## Crystals that contain copper and their shear modulus, band gap, Debye temperature and bulk modulus

We consider 13 crystals that contain copper. Their shear modulus, band gap, Debye temperature and bulk modulus were calculated with tblite 0.8.0 at the GFN1-xTB level and are listed below.

| crystal | shear modulus (GPa) | band gap (eV) | elastic Debye temperature (K) | bulk modulus (GPa) |
|---|---|---|---|---|
| CuAgHgI4 (P222) | 8.7 | 2.9 | 123 | 17 |
| Cu2HgBr4 (I-42m) | 7.4 | 2.5 | 128 | 15 |
| Cu2HgI4 (I-42m) | 11.5 | 2.9 | 143 | 19 |
| Cu3AgBr4 (P-43m) | 9.0 | 2.1 | 154 | 48 |
| CuAg3Br4 (Pm-3m) | 11.4 | 1.6 | 160 | 58 |
| CuBr (zinc blende) | 11.7 | 2.2 | 180 | 51 |
| Cu3AgCl4 (P-43m) | 10.1 | 1.7 | 188 | 55 |
| CuI (zinc blende) | 17.0 | 2.7 | 193 | 53 |
| CuI (wurtzite) | 17.7 | 2.7 | 197 | 53 |
| Cu3AuCl4 (I4/mmm) | 15.2 | 0.0 | 203 | 79 |
| Cu6BrCl5 (P31m) | 12.3 | 1.8 | 209 | 58 |
| Cu4Br3Cl (Pm-3m) | 23.0 | 1.3 | 251 | 71 |
| Cu2ICl (R-3m) | 24.6 | 1.0 | 251 | 74 |

As the shear modulus increases, the Debye temperature mostly increases too. Cu2HgI4 and Cu3AgCl4 form an exception: with shear modulus values of 11.5 GPa and 10.1 GPa, the Debye temperature of Cu2HgI4 (143 K) is lower than that of Cu3AgCl4 (188 K).